The table contains 12 point defects in crystals that contain potassium. For each crystal it shows the distance to the site's neighbours and change in volume per atom, calculated with MACE-MPA-0 in MACE 0.3.16.

```
crystal    crystal structure                                            defect  mean distance to neighbours (Å)  change in volume (%)
K2TiWO6                 Amm2                        Cl-doped, cell of 30 atoms                           2.6932                  8.45
K4I3Cl                 Pm-3m                        Se-doped, cell of 32 atoms                           3.3285                  3.30
KLaTa2O6               Fm-3m                                           16.7% F                           2.1835                  2.88
KZnF3       cubic perovskite                        Cd-doped, cell of 40 atoms                           2.2252                  2.77
K                        bcc                        Rb-doped, cell of 32 atoms                           4.6724                  0.60
KAgMo2C2               P-6m2                        In-doped, cell of 24 atoms                           3.0619                  0.33
K2GeAs2                 Ibam                                            25% Se                           2.6629                  0.14
K2MgH4                I4/mmm  2.78% O, +3.6% biaxial strain in the (001) plane                           1.9473                 -0.09
KNaLi2Se2               P4mm    6.25% P, +1% biaxial strain in the (001) plane                           2.5994                 -0.15
K2TaNbO6               Fm-3m                        Ti-doped, cell of 40 atoms                           2.0203                 -0.52
K2MoO4                spinel                                           12.5% V                           1.7586                 -0.60
KIO4                  I4_1/a                         S-doped, cell of 24 atoms                           1.4953                 -1.85
```

The largest distance to the site's neighbours in the table belongs to Rb-doped K (4.6724 Å), and the smallest to S-doped KIO4 (1.4953 Å). The distance to the site's neighbours and the change in volume per atom tend to rise together: a larger distance to the site's neighbours usually goes with a larger change in volume per atom. The tendency does not hold for Rb-doped K and Cl-doped K2TiWO6. For Rb-doped K, the distance to the site's neighbours is 4.6724 Å and the change in volume per atom is 0.60 %. For Cl-doped K2TiWO6, they are 2.6932 Å and 8.45 %. So Rb-doped K has the larger distance to the site's neighbours but the smaller change in volume per atom. Likewise, In-doped KAgMo2C2 does not follow the tendency when set against KLaTa2O6 with 16.7% F. With 3.0619 Å, In-doped KAgMo2C2 has the larger distance to the site's neighbours, while KLaTa2O6 with 16.7% F has 2.1835 Å. The change in volume per atom of In-doped KAgMo2C2, however, is smaller: 0.33 %, where KLaTa2O6 with 16.7% F has 2.88 %.